The table below lists the Poisson's ratio, transverse speed of sound and elastic constant C12 of 17 crystals that contain silver, calculated with PET-OMat-S in UPET.

```
crystal          structure  Poisson's ratio  transverse speed of sound (km/s)  C12 (GPa)
Ni3AgC               Pm-3m            0.351                             2.675     127.94
Al3Ni2Ag            P4/mmm            0.324                             2.886     106.94
CeAg2As2             P-3m1            0.315                             2.049      47.36
CrAgTe2              P-3m1            0.382                             1.434      44.45
AgPdSn              I4/mmm            0.362                             1.706      85.56
VAgTe2                R-3m            0.422                             1.074      36.90
Al3CuAg               P3m1            0.391                             2.024      81.62
AlCu3Ag                R3m            0.363                             2.127      97.88
Cs2AlAgBr6           Fm-3m            0.378                             1.143      20.28
MgAg3           Cu3Au type            0.344                             1.797      64.98
Rb3Ag3As2             R-3m            0.345                             1.162       8.74
Ag2Au3Pd4Sn3         P-3m1            0.446                             0.986      91.80
Al2Cu2Ag               R3m            0.370                             2.150      99.99
Ni3Ag4Mo               R3m            0.378                             1.909     134.44
CuAgSn        half-Heusler            0.382                             1.568      65.66
AgGaS2               P-4m2            0.335                             2.231      29.46
CuAg2Sn               P3m1            0.439                             1.039      74.31
```

The transverse speed of sound tends to be lower where the Poisson's ratio is higher, although the trend is not strict. One departure from the trend involves Al3CuAg and Rb3Ag3As2: Al3CuAg has the higher Poisson's ratio of the two (0.391 versus 0.345) but the higher transverse speed of sound (2.024 km/s versus 1.162 km/s).

Another departure concerns Al2Cu2Ag, whose Poisson's ratio of 0.370 exceeds the 0.344 of MgAg3, while its transverse speed of sound of 2.150 km/s is higher than the 1.797 km/s obtained for MgAg3. The 4 crystals that contain tin have a mean Poisson's ratio of 0.407, compared with 0.361 for the remainder.